Listed are 9 films with (11-20) faces. For each, surface energy, band gap and mean nearest-neighbour distance were calculated with PBEsol, using VASP.

```
crystal          crystal structure    film  surface energy (J/m²)  band gap (eV)  mean nearest-neighbour distance (Å)
HfTaC2(11-20)                 R-3m   4.8 Å                   3.93          0.000                                2.175
AsP(11-20)                     R3m  10.9 Å                   0.71          0.000                                2.358
Ga3In2P5(11-20)                R3m   4.0 Å                   0.59          1.751                                2.347
Sn5Te4Se(11-20)               R-3m   6.6 Å                   0.49          0.000                                2.915
Hg2SeS(11-20)                 P3m1   8.5 Å                   0.16          0.857                                2.516
AlInSbAs(11-20)               P3m1   8.6 Å                   0.51          1.161                                2.541
ZrZnO3(11-20)                  R3c   7.9 Å                   1.22          3.196                                1.970
CoRu(11-20)                   R-3m   5.2 Å                   3.01          0.000                                2.439
Cd4HgS5(11-20)                 R3m   6.2 Å                   0.42          1.522                                2.476
```

Mean nearest-neighbour distance and surface energy tend to move in opposite directions across the table. Sn5Te4Se(11-20) departs from the tendency relative to Hg2SeS(11-20): mean nearest-neighbour distance 2.915 Å against 2.516 Å, surface energy 0.49 J/m² against 0.16 J/m². Its surface energy is thus higher although its mean nearest-neighbour distance is larger. Of all entries, HfTaC2(11-20) has the highest surface energy, at 3.93 J/m², and Hg2SeS(11-20) the lowest, at 0.16 J/m².